# Calculated values of formation energy and Debye temperature for a set of crystals that contain cadmium

Here you will find 14 crystals that contain cadmium together with their formation energy and Debye temperature. Every value comes from a PBE calculation run in GPAW 26.7.0.

\begin{tabular}{lrrr}
\hline
crystal & structure & formation energy (eV/atom) & elastic Debye temperature (K) \\
\hline
CdCu2Sn & P-6m2 & 0.07 & 167.7 \\
HgCdTe2 & P-4m2 & -0.33 & 144.3 \\
Cd2HgTe3 & Imm2 & -0.37 & 148.5 \\
Cd4TeSe2S & P3m1 & -0.57 & 178.8 \\
MgCd2Te3 & I-4m2 & -0.60 & 167.1 \\
CdSe & zinc blende & -0.63 & 182.9 \\
Ga2CdSe4 & I-4 & -0.63 & 213.3 \\
MgCdTe2 & P3m1 & -0.67 & 169.3 \\
CdZnS2 & P3m1 & -0.71 & 268.5 \\
CaCdPCl & Pmm2 & -1.00 & 278.0 \\
MgCdS2 & R3m & -1.04 & 269.8 \\
Cd2SnO4 & Pbam & -1.31 & 342.3 \\
MgZn2CdO4 & P3m1 & -1.58 & 374.7 \\
ZnAl4CdO8 & F-43m & -2.47 & 624.6 \\
\hline
\end{tabular}

Among the crystals in the table, ZnAl4CdO8 has the highest Debye temperature at 624.6 K, and HgCdTe2 has the lowest at 144.3 K. On the whole, formation energy and Debye temperature move in opposite directions here: a higher formation energy usually comes with a lower Debye temperature. The trend does not hold for CdCu2Sn and Cd2HgTe3. CdCu2Sn has a higher formation energy than Cd2HgTe3 (0.07 eV/atom and −0.37 eV/atom). Its Debye temperature of 167.7 K is still higher than the 148.5 K of Cd2HgTe3.